Calculated effective hole mass and minimum direct gap of crystals that contain selenium

Calculated values of the effective hole mass and minimum direct gap are presented for 6 crystals that contain selenium. The calculations were carried out with VASP at the revTPSS level. The crystal structures had previously been relaxed with PBE+D3(BJ).

| crystal | structure | hole mass (mₑ) | minimum direct gap (eV) |
|---|---|---|---|
| Ga3InSe4 | P3m1 | 0.195 | 0.7 |
| Sb2Se3 | Pnma | 0.434 | 0.9 |
| GaInSe2 | R3m | 0.151 | 0.4 |
| Mo4Te2Se5S | Pm | 1.113 | 1.0 |
| Ga3In3Te2Se4 | Cm | 0.166 | 0.5 |
| Ga3InSe2S2 | P3m1 | 0.314 | 1.1 |

The largest effective hole mass in the table belongs to Mo4Te2Se5S (1.113 mₑ), and the smallest to GaInSe2 (0.151 mₑ). On the whole, the data show a positive tendency, with a larger minimum direct gap mostly found alongside a larger effective hole mass. Sb2Se3 and Ga3InSe2S2 run counter to this tendency. The effective hole mass of Sb2Se3 (0.434 mₑ) exceeds that of Ga3InSe2S2 (0.314 mₑ), whereas the minimum direct gap of Sb2Se3 (0.9 eV) is smaller than that of Ga3InSe2S2 (1.1 eV).